The table below lists the density, band gap and volume per atom I have calculated so far for 10 crystals that contain phosphorus, using PBEsol in VASP.

\begin{tabular}{lrrr}
\hline
crystal & density (g/cm³) & band gap (eV) & volume per atom (Å³) \\
\hline
LiMnPO4 (R-3) & 3.155 & 1.5 & 11.8 \\
Ta2Nb2PN3 (C2) & 10.801 & 0.0 & 11.9 \\
AlGa2InP4 (R3m) & 3.918 & 1.2 & 21.5 \\
Na3P (P6\_3/mmc) & 1.807 & 0.4 & 23.0 \\
LaYP2 (P4/mmm) & 4.928 & 0.0 & 24.4 \\
Mg3SbP (Pmm2) & 2.993 & 0.2 & 25.0 \\
In4Sb2PN (Pmm2) & 5.862 & 0.0 & 26.5 \\
ZnPbSbP (Pmm2) & 6.359 & 0.0 & 27.8 \\
La2PTe (P4/mmm) & 6.104 & 0.0 & 29.7 \\
Ba4BiPO (I4mm) & 5.662 & 0.5 & 33.7 \\
\hline
\end{tabular}

Broadly, a crystal with a higher density has a smaller band gap in these results. The trend fails for LiMnPO4 and Na3P. LiMnPO4 leads in density, 3.155 g/cm³ to 1.807 g/cm³, and yet its band gap of 1.5 eV is larger than the 0.4 eV of Na3P.

Some of these crystals exist only on paper, and calculations of this kind cannot show whether each of them can be made.